# Calculated density of states near the Fermi level and formation energy of crystals of space group R3m

The following table contains calculated values of density of states near the Fermi level and formation energy for 10 crystals of space group R3m. The calculations were carried out in Quantum ESPRESSO with PBEsol. The column of mean atomic mass was not produced by the calculations. It is simply worked out from the formula.

<table>
<tr><th>crystal</th><th>DOS within 0.2 eV of the Fermi level (states/eV per atom)</th><th>mean atomic mass (u)</th><th>formation energy (eV/atom)</th></tr>
<tr><td>GeSnPb3</td><td>0.228</td><td>162.59</td><td>0.26</td></tr>
<tr><td>ZrHfRu2Sb2</td><td>1.284</td><td>119.23</td><td>-0.54</td></tr>
<tr><td>Al2Cd4CuIr</td><td>0.375</td><td>94.92</td><td>0.03</td></tr>
<tr><td>Mn2CdNiSb2</td><td>0.531</td><td>87.42</td><td>0.19</td></tr>
<tr><td>Co3NiRu</td><td>1.216</td><td>67.31</td><td>0.13</td></tr>
<tr><td>ZrTi2Ta2N5</td><td>0.409</td><td>61.89</td><td>-1.60</td></tr>
<tr><td>KTiPI</td><td>0.557</td><td>61.21</td><td>-0.81</td></tr>
<tr><td>TiNbAsC</td><td>0.370</td><td>56.93</td><td>-0.77</td></tr>
<tr><td>Al2Ni2Cu3</td><td>0.483</td><td>51.71</td><td>-0.12</td></tr>
<tr><td>Li4In2CoCu</td><td>0.556</td><td>47.48</td><td>-0.11</td></tr>
</table>

No clear relation between formation energy and density of states near the Fermi level can be seen in this table. The highest density of states near the Fermi level in the table is found for ZrHfRu2Sb2 (1.284 states/eV per atom), and the lowest density of states near the Fermi level for GeSnPb3 (0.228 states/eV per atom).